## Point defects in crystals that contain tellurium: change in volume per atom and distance to the site's neighbours

For 7 point defects in crystals that contain tellurium, the change in volume per atom and distance to the site's neighbours were calculated with rev-vdW-DF2, using Quantum ESPRESSO. The results are given in the following table.

\begin{tabular}{lrrrr}
\hline
crystal & crystal structure & defect & change in volume (\%) & mean distance to neighbours (Å) \\
\hline
Mo4Te5S3 & P3m1 & Se-doped, cell of 36 atoms & -0.86 & 2.549 \\
WMoTeSe3 & P3m1 & Bi-doped, cell of 36 atoms & 3.42 & 2.847 \\
GeSb2Te4 & R3m & Pb-doped, cell of 28 atoms & 0.09 & 3.186 \\
WMoTe3S & P3m1 & 16.7\% Sb & -1.35 & 2.843 \\
Ge2Sb2Te5 & P-3m1 & 5\% Br & -0.35 & 3.104 \\
Te & P3\_221 & 3.7\% Bi, +1.6\% biaxial strain in the (0001) plane & -0.51 & 3.002 \\
YGe2SbTe5 & P3m1 & 20\% As & -4.47 & 2.768 \\
\hline
\end{tabular}

Of all entries, Pb-doped GeSb2Te4 has the largest distance to the site's neighbours (3.186 Å) and Se-doped Mo4Te5S3 the smallest (2.549 Å). In general, the change in volume per atom is larger where the distance to the site's neighbours is larger. Against the tendency, Ge2Sb2Te5 with 5% Br shows a larger distance to the site's neighbours than Bi-doped WMoTeSe3 (3.104 Å against 2.847 Å) together with a smaller change in volume per atom (-0.35 % against 3.42 %). Of the crystals listed, 3 contain molybdenum. Their mean distance to the site's neighbours is 2.746 Å, while that of the others is 3.015 Å.